### Computed density of states near the Fermi level and distance to the site's neighbours for point defects in crystals that contain boron

We calculated the density of states near the Fermi level and distance to the site's neighbours of 20 point defects in crystals that contain boron with r2SCAN, using VASP 6.6.1, and list them in the following table.

```
crystal   crystal structure                      defect  DOS within 0.4 eV of the Fermi level (states/eV per atom)  mean distance to neighbours (Å)
Ni2B                 I4/mcm                      25% Ga                                                      0.671                            2.286
AlBSb2                  R3m  Ge-doped, cell of 28 atoms                                                      0.118                            2.754
B13C2                  R-3m                     1.92% N                                                      0.140                            1.783
ZrBeB                 P-6m2  Ti-doped, cell of 24 atoms                                                      0.389                            2.583
HfTiB4               P6/mmm   V-doped, cell of 24 atoms                                                      0.175                            2.368
CrB4                   Pnnm                     6.25% S                                                      0.234                            2.017
AlMoB                  Cmcm   V-doped, cell of 30 atoms                                                      0.211                            2.300
InB2As2P               P3m1  Zn-doped, cell of 24 atoms                                                      0.129                            2.340
WB2                P6_3/mmc                     12.5% O                                                      0.320                            1.953
B7P3N4                  R3m                       25% C                                                      0.088                            1.684
LaIr3B2              P6/mmm                    16.7% Ba                                                      0.305                            3.230
Al2B3Sb5               Imm2                      20% Te                                                      0.176                            2.334
Al3B5As8                 Cm                      10% Si                                                      0.109                            2.326
YB2                  P6/mmm                     12.5% C                                                      0.258                            1.845
W2B                  I4/mcm  Hf-doped, cell of 24 atoms                                                      0.471                            2.802
Nb5Ge3B            P6_3/mcm                    16.7% Sb                                                      0.501                            2.967
YB6                   Pm-3m                     4.17% C                                                      0.123                            1.653
Hf4BC3                Pm-3m   F-doped, cell of 32 atoms                                                      0.162                            2.423
Mo5B6                  Cmmm                       10% V                                                      0.376                            2.318
LaB6                  Pm-3m  Sr-doped, cell of 28 atoms                                                      0.114                            3.059
```

YB6 with 4.17% C sits at the bottom of the distance to the site's neighbours range with 1.653 Å, and LaIr3B2 with 16.7% Ba at the top with 3.230 Å. The table shows no clear relation between distance to the site's neighbours and density of states near the Fermi level. The distance to the site's neighbours of Al3B5As8 with 10% Si (2.326 Å) is close to that of Mo5B6 with 10% V (2.318 Å), yet their density of states near the Fermi level values differ clearly (0.109 states/eV per atom and 0.376 states/eV per atom).